# Computed bulk moduli of crystals that contain ruthenium

This file holds bulk moduli for 12 crystals that contain ruthenium. The values come from LDA calculations run in the unnamed plane-wave code. Note on mean atomic mass: it is derived from the formula alone.

```
crystal  structure  bulk modulus (GPa)  mean atomic mass (u)
Ta3Ru         Cmmm                 242                160.98
LaRu2        Fd-3m                 172                113.68
Ru2Al3      I4/mmm                 200                 56.62
RuO2        rutile                 301                 44.36
RuIr          R-3m                 387                146.64
ZrRu     CsCl type                 211                 96.15
RuP2          Pnnm                 213                 54.34
Cr3Ru        Pm-3n                 308                 64.26
TaRu3        P-6m2                 307                121.04
RuSb2         Pnnm                 136                114.86
TaRu3        Pm-3m                 322                121.04
RuSi         Pm-3m                 289                 64.58
```

The bulk modulus is highest for RuIr and lowest for RuSb2. The values are 387 GPa and 136 GPa. The mean atomic mass does not follow the bulk modulus in any clear way in these data.